## Calculated values of lattice parameter a, density and minimum direct gap for crystals of space group Fm-3m that contain bromine

We calculated the lattice parameter a, density and minimum direct gap of 7 crystals of space group Fm-3m that contain bromine with PBEsol, using VASP 6.6.1, and collect the results in the table below.

```
crystal     a (Å)  density (g/cm³)  minimum direct gap (eV)
Cu6Br3N     8.713              6.4                      0.6
Rb2SeBr6   10.463              4.2                      2.0
K2TeBr6    10.625              3.8                      2.1
K2ScTlBr6  11.390              3.6                      2.7
Li3YBr6    10.655              3.2                      3.0
Na3YBr6    11.058              3.1                      3.1
Li6MgBr8   10.843              3.7                      4.7
```

For the majority of entries, a crystal whose lattice parameter a is larger than that of another has a lower density. For K2ScTlBr6 and Li3YBr6 the trend is reversed: K2ScTlBr6 has the larger lattice parameter a of the two (11.390 Å against 10.655 Å), while its density is higher (3.6 g/cm³ against 3.2 g/cm³).